## Calculated volume per atom and density for crystals of space group P6_3/mmc

For this table I ran VASP with revPBE on 9 crystals of space group P6_3/mmc and took their volume per atom and density from the output. Unlike the other columns, the mean atomic mass needs no calculation. The formula determines it.

```
crystal  volume per atom (Å³)  density (g/cm³)  mean atomic mass (u)
Na                       39.4              1.0                 22.99
Zr                       23.9              6.4                 91.22
Mg                       23.6              1.7                 24.30
Se                       23.3              5.6                 78.97
Hf                       23.0             12.9                178.49
Si                       20.7              2.3                 28.09
Ir                       14.7             21.7                192.22
Ru                       14.0             12.0                101.07
Mn                       11.0              8.3                 54.94
```

I get the highest density for Ir (21.7 g/cm³) and the lowest density for Na (1.0 g/cm³). I see a general trend: a higher density usually comes with a higher mean atomic mass. I'd point out Mn and Zr as a counterexample. Mn has a density of 8.3 g/cm³ and Zr one of 6.4 g/cm³, while their mean atomic masses are 54.94 u and 91.22 u, so the mean atomic mass of Mn is lower. Although the atoms of Zr are heavier than those of Mn, each takes up more room (23.9 Å³ against 11.0 Å³), and that is why Zr is the less dense of the two.